Calculated formation energy, density of states near the Fermi level and mean nearest-neighbour distance for crystals of space group R-3m that contain silver

Below are 9 crystals of space group R-3m that contain silver. We calculated their formation energy, density of states near the Fermi level and mean nearest-neighbour distance with PBEsol, using the unnamed plane-wave code.

\begin{tabular}{lrrr}
\hline
crystal & formation energy (eV/atom) & DOS within 0.2 eV of the Fermi level (states/eV per atom) & mean nearest-neighbour distance (Å) \\
\hline
Y4CdAgHg2 & -0.49 & 0.9 & 3.12 \\
AgAu4 & -0.02 & 0.3 & 2.87 \\
Ag4Te3 & 0.02 & 0.5 & 2.85 \\
Ag4Se3 & 0.02 & 0.6 & 2.70 \\
Ag5AsBr2 & 0.00 & 0.2 & 2.70 \\
CuAgSn & 0.06 & 0.3 & 2.58 \\
Al2Cu3Ag3 & -0.07 & 0.3 & 2.57 \\
Ag5NCl2 & 0.32 & 0.3 & 2.48 \\
Co2Ni2Ag & 0.23 & 1.2 & 2.44 \\
\hline
\end{tabular}

Compare the formation energy and mean nearest-neighbour distance columns. Mostly, where the formation energy is higher, the mean nearest-neighbour distance is smaller. The trend is not strict. For Ag4Te3 the formation energy is 0.02 eV/atom, for Al2Cu3Ag3 it is -0.07 eV/atom. So Ag4Te3 has the higher formation energy. But the mean nearest-neighbour distance of Ag4Te3 (2.85 Å) is larger than that of Al2Cu3Ag3 (2.57 Å). The mean nearest-neighbour distance is largest for Y4CdAgHg2 (3.12 Å) and smallest for Co2Ni2Ag (2.44 Å).